Surface energy and minimum direct gap of films with (11-20) faces that contain oxygen

The table lists the surface energy and minimum direct gap of 12 films with (11-20) faces that contain oxygen, calculated with r2SCAN in VASP 6.6.1.

| crystal | crystal structure | film | surface energy (J/m²) | minimum direct gap (eV) |
|---|---|---|---|---|
| ScAlO3(11-20) | R-3 | 7.5 Å | 1.69 | 3.91 |
| SrBi2O6(11-20) | P-31m | 11.1 Å | 1.07 | 1.29 |
| Al3GaO6(11-20) | R-3 | 4.9 Å | 1.67 | 4.14 |
| NaLaO2(11-20) | R-3m | 7.2 Å | 1.07 | 3.00 |
| NaBiO3(11-20) | R-3 | 5.6 Å | 0.82 | 1.43 |
| NaCNO(11-20) | R3m | 3.5 Å | 0.23 | 5.72 |
| CaRu2O6(11-20) | P-31m | 5.2 Å | 0.76 | 0.28 |
| NaNbO3(11-20) | R3c | 8.2 Å | 1.12 | 3.38 |
| TiO2(11-20) | P6_222 | 9.5 Å | 0.70 | 3.39 |
| GaSiO3(11-20) | P-31m | 9.4 Å | 1.28 | 3.93 |
| KNO3(11-20) | R3m | 5.5 Å | 0.22 | 3.88 |
| LiSbO3(11-20) | R-3 | 5.2 Å | 1.13 | 2.52 |

The surface energy ranges from 0.22 J/m² for KNO3(11-20) to 1.69 J/m² for ScAlO3(11-20). No clear relation between surface energy and minimum direct gap is apparent in this table.